Density, band gap and mean nearest-neighbour distance of selected crystals of space group P4/mmm

Calculated values of density, band gap and mean nearest-neighbour distance are tabulated for 8 crystals of space group P4/mmm. The method is AM05 and the program VASP 6.6.1. The mean atomic mass needs no calculation beyond the formula itself.

| crystal | density (g/cm³) | band gap (eV) | mean nearest-neighbour distance (Å) | mean atomic mass (u) |
|---|---|---|---|---|
| K2NaBiF6 | 3.6 | 3.371 | 2.3467 | 42.42 |
| Cs2NaBiF6 | 4.9 | 3.322 | 2.4058 | 61.18 |
| HfNb3 | 10.2 | 0.000 | 2.8529 | 114.30 |
| TiWN2 | 11.2 | 0.000 | 2.1182 | 64.93 |
| Rb2NaBiF6 | 4.3 | 3.343 | 2.3714 | 51.69 |
| CrInCN | 7.2 | 0.000 | 2.2194 | 48.21 |
| Sr2ZrRuO6 | 5.9 | 0.000 | 2.1541 | 46.35 |
| ScAl2InN4 | 5.4 | 0.306 | 2.1430 | 33.72 |

Along K2NaBiF6 3.371 eV, Rb2NaBiF6 3.343 eV, Cs2NaBiF6 3.322 eV, where one element moves down its group, the band gap falls throughout. Where the band gap is larger, the density is mostly lower. For the 3 crystals that contain sodium, the mean band gap is 3.345 eV. The remaining crystals give 0.061 eV.